Results for films that contain sulfur: minimum direct gap, electron affinity and ionisation energy

Calculated values of minimum direct gap, electron affinity and ionisation energy for 7 films that contain sulfur are given below. All runs used HSE06@PBE in GPAW. The calculations started from structures already relaxed with PBEsol.

```
crystal,crystal structure,film,minimum direct gap (eV),electron affinity (eV),ionisation energy (eV)
SnSeS(110),–,"8 Å, S at the surface",1.49,4.870,6.347
MgCdSeS(11-20),P3m1,12.5 Å,3.08,3.782,6.863
InAgS2(110),I-42d,4.1 Å,3.05,3.781,6.801
MgZn3Se2S2(11-20),P3m1,3.9 Å,4.06,2.959,7.016
Hg5Te2S3(110),–,"10 Å, Te at the surface",0.86,4.155,5.011
LiInS2(11-20),–,"8 Å, S at the surface",3.57,3.594,7.080
Na2SO4(001),Fddd,12.3 Å,6.65,1.752,8.384
```

- Na2SO4(001) came out with the largest minimum direct gap (6.65 eV), while Hg5Te2S3(110) had the smallest minimum direct gap (0.86 eV).
- In most cases, a crystal with a higher ionisation energy also showed a larger minimum direct gap.
- One case ran the other way: LiInS2(11-20), with the higher ionisation energy (7.080 eV against 7.016 eV for MgZn3Se2S2(11-20)), had a minimum direct gap of 3.57 eV, smaller than the 4.06 eV of MgZn3Se2S2(11-20).